Mean nearest-neighbour distance and density of states near the Fermi level calculated for films with (010) faces

For 7 films with (010) faces, we calculated the mean nearest-neighbour distance and density of states near the Fermi level with PBEsol, using GPAW 26.7.0. The results are collected in the table below.

```
crystal	crystal structure	film	mean nearest-neighbour distance (Å)	DOS within 0.2 eV of the Fermi level (states/eV per atom)
ZrGe2(010)	Cmcm	22.3 Å	2.69	0.3
CdCuGe(010)	Ima2	6.3 Å	2.56	0.4
AlGa(010)	Cm	8.9 Å	2.76	0.5
VWSi4(010)	Cmmm	11.7 Å	2.52	0.6
TaMo(010)	Cmmm	9.2 Å	2.71	0.8
Hf4ZnSn(010)	C2/m	3.6 Å	2.81	1.2
TaNb(010)	Cmmm	4.6 Å	2.67	1.3
```

Of all entries, TaNb(010) shows the highest density of states near the Fermi level and ZrGe2(010) the lowest, at 1.3 states/eV per atom and 0.3 states/eV per atom respectively. For these crystals, knowing the mean nearest-neighbour distance says little about the density of states near the Fermi level.